For 6 point defects in crystals that contain molybdenum we now have defect formation energy, gap between filled and empty levels, outward shift of the neighbours and maximum shift of a host atom, calculated at the rVV10 level in the unnamed plane-wave code. They are all in the table.

```
crystal,crystal structure,defect,defect formation energy (eV),gap between filled and empty levels (eV),mean outward shift of neighbours (Å),max. shift of a host atom (Å)
WMo3Te8,P-6m2,"W-on-Mo antisite (site 2 of 2), cell of 36 atoms",0.6,0.7,0.002,0.00
WMoTe4,P-6m2,"Mo vacancy, cell of 23 atoms",2.7,0.0,-0.053,0.08
WMoTe2Se2,P3m1,"Se-on-W antisite (next to 6 Se), cell of 48 atoms",3.6,0.1,0.117,0.18
Mo2Te3Se,P3m1,"Se-on-Mo antisite (next to 3 Se and 3 Te), cell of 24 atoms",4.1,0.0,0.084,0.09
MoO3,P2_1/m,"Mo vacancy, cell of 31 atoms",2.4,0.5,-0.559,1.52
Mo4Te5Se3,Cm,"Mo vacancy (site 4 of 4), cell of 23 atoms",3.5,0.0,0.059,0.46
```

In most cases the crystal with the larger gap between filled and empty levels has the lower defect formation energy. Compare the Se-on-W antisite in WMoTe2Se2 with the Mo vacancy in WMoTe4: gap between filled and empty levels is 0.1 eV and 0.0 eV, defect formation energy is 3.6 eV and 2.7 eV. So the Se-on-W antisite in WMoTe2Se2 has the larger gap between filled and empty levels but the higher defect formation energy. The 3 crystals that contain selenium have a mean gap between filled and empty levels of 0.0 eV. For the others the mean is 0.4 eV. Defect energies are for neutral defects, with atoms exchanged with the pure elements.